Calculated Fermi velocity and density of states near the Fermi level for elemental crystals

The table lists Fermi velocity and density of states near the Fermi level for 18 elemental crystals, calculated with r2SCAN in GPAW 26.7.0. All geometries come from a prior relaxation with PBEsol.

| crystal | mean Fermi velocity (×10⁵ m/s) | DOS within 0.2 eV of the Fermi level (states/eV per atom) |
|---|---|---|
| Al (hcp) | 15.4 | 0.385 |
| Zn (hcp) | 15.2 | 0.170 |
| Cd (hcp) | 14.4 | 0.203 |
| Ag (P6_3/mmc) | 14.4 | 0.259 |
| Ge (I4_1/amd) | 14.3 | 0.361 |
| Pb (hcp) | 10.9 | 0.551 |
| Cu (Cmcm) | 10.9 | 0.278 |
| Li (fcc) | 8.8 | 0.452 |
| Ru (fcc) | 7.2 | 1.018 |
| Cs (fcc) | 5.8 | 1.179 |
| Nb (fcc) | 5.4 | 1.350 |
| Co (bcc) | 5.0 | 0.939 |
| Pt (fcc) | 4.5 | 1.700 |
| Rh (hcp) | 4.3 | 1.568 |
| La (hcp) | 3.7 | 1.684 |
| Ni (fcc) | 3.6 | 1.209 |
| Ti (hcp) | 3.2 | 0.867 |
| Lu (hcp) | 3.2 | 1.555 |

A higher density of states near the Fermi level tends to go with a lower Fermi velocity in this set. Counterexample: Nb, density of states near the Fermi level 1.350 states/eV per atom, Fermi velocity 5.4 ×10⁵ m/s, against Ti, density of states near the Fermi level 0.867 states/eV per atom, Fermi velocity 3.2 ×10⁵ m/s. The density of states near the Fermi level is higher for Nb, the Fermi velocity higher.